The following table gives the transverse speed of sound and shear modulus for 16 crystals that contain niobium. Every entry is the result of a PET-OMAD-S calculation performed with UPET 0.3.1.

| crystal | transverse speed of sound (km/s) | shear modulus (GPa) |
|---|---|---|
| Zr5Nb2N7 (C2/m) | 4.068 | 127 |
| TaNb2WO8 (Cmm2) | 3.533 | 101 |
| Ta3Nb3P4N2 (C2) | 3.396 | 111 |
| TaNb5C2N4 (C2/m) | 3.865 | 140 |
| LaYNb2O8 (C2) | 2.971 | 51 |
| NbMo3 (Fm-3m) | 2.857 | 82 |
| Hf5NbAl2C4 (P3m1) | 3.251 | 108 |
| TaNbW2 (P4/mmm) | 1.933 | 60 |
| TiNb3C4 (Pm-3m) | 4.578 | 151 |
| NbInO4 (P2/c) | 3.142 | 62 |
| Nb6AlPt (Pm-3) | 2.580 | 64 |
| NbPd3 (I4/mmm) | 2.778 | 88 |
| TaNbVC3 (I4mm) | 4.127 | 164 |
| NbMo (CsCl type) | 2.429 | 57 |
| YNbO4 (C2/c) | 3.388 | 65 |
| TaNbSe3 (Pm) | 2.227 | 43 |

The highest shear modulus in the table belongs to TaNbVC3 and the lowest to TaNbSe3. I find that shear modulus and transverse speed of sound tend to rise together: where the shear modulus is higher, the transverse speed of sound is usually higher as well. A counterexample: Nb6AlPt (shear modulus 64 GPa, transverse speed of sound 2.580 km/s) and LaYNb2O8 (shear modulus 51 GPa, transverse speed of sound 2.971 km/s). The shear modulus of Nb6AlPt is higher, yet its transverse speed of sound is lower.